## Computed longitudinal speed of sound and density of crystals of space group Pm

Using UPET 0.3.1 with PET-MAD-S 1.6, I obtained longitudinal speed of sound and density for 7 crystals of space group Pm. These are listed in the table.

```
crystal,longitudinal speed of sound (km/s),density (g/cm³)
Hf5GeN8,4.510,8.392
Zr3Nb5Si8,7.012,6.225
Hf3Si3N8,5.732,6.596
In2AsP,4.313,5.154
Si3CN4,9.683,2.987
Si5C7,11.946,3.329
Si5SnC6,9.981,4.075
```

I find the highest density for Hf5GeN8 (8.392 g/cm³) and the lowest for Si3CN4 (2.987 g/cm³). Sorting by density shows a tendency: the crystals with a higher density mostly have a lower longitudinal speed of sound. This does not hold for Hf3Si3N8 and In2AsP. Although Hf3Si3N8 has the higher density (6.596 g/cm³ against 5.154 g/cm³), its longitudinal speed of sound of 5.732 km/s is higher than that of In2AsP, 4.313 km/s. Averaged over the 3 crystals that contain carbon, the density is 3.464 g/cm³, against 6.592 g/cm³ for the remaining ones.